### Computed volume per atom, Fermi velocity and density of states near the Fermi level for crystals that contain aluminium

Calculations with SIESTA at the vdW-DF-C09 level yielded the volume per atom, Fermi velocity and density of states near the Fermi level reported below for 9 crystals that contain aluminium.

| crystal | structure | volume per atom (Å³) | mean Fermi velocity (×10⁵ m/s) | DOS within 0.2 eV of the Fermi level (states/eV per atom) |
|---|---|---|---|---|
| Al2Mo | I4/mmm | 15.29 | 3.018 | 0.94 |
| ZrAl | P4/mmm | 19.00 | 4.902 | 0.75 |
| TiAl3 | I4/mmm | 15.80 | 4.644 | 0.44 |
| MnAlCu2 | Heusler | 12.44 | 7.346 | 0.34 |
| Al2Cu | I4/mmm | 14.50 | 11.706 | 0.34 |
| HfAl3 | I4/mmm | 17.13 | 6.420 | 0.32 |
| ScAl3 | Cu3Au type | 17.20 | 7.363 | 0.32 |
| Al2Cu | P4/mmm | 16.27 | 10.168 | 0.31 |
| Al2CuAg | P-6m2 | 15.00 | 8.590 | 0.26 |

The Fermi velocity tends to decrease as the density of states near the Fermi level increases, so that crystals whose density of states near the Fermi level is higher mostly show a lower Fermi velocity. This trend does not hold for every pair, however. Of Al2Cu (I4/mmm) and HfAl3, Al2Cu (I4/mmm) has the higher density of states near the Fermi level (0.34 states/eV per atom against 0.32 states/eV per atom), yet its Fermi velocity (11.706 ×10⁵ m/s) is higher than that of HfAl3 (6.420 ×10⁵ m/s). The 4 crystals that contain copper have a mean density of states near the Fermi level of 0.31 states/eV per atom, while the remaining ones average 0.55 states/eV per atom.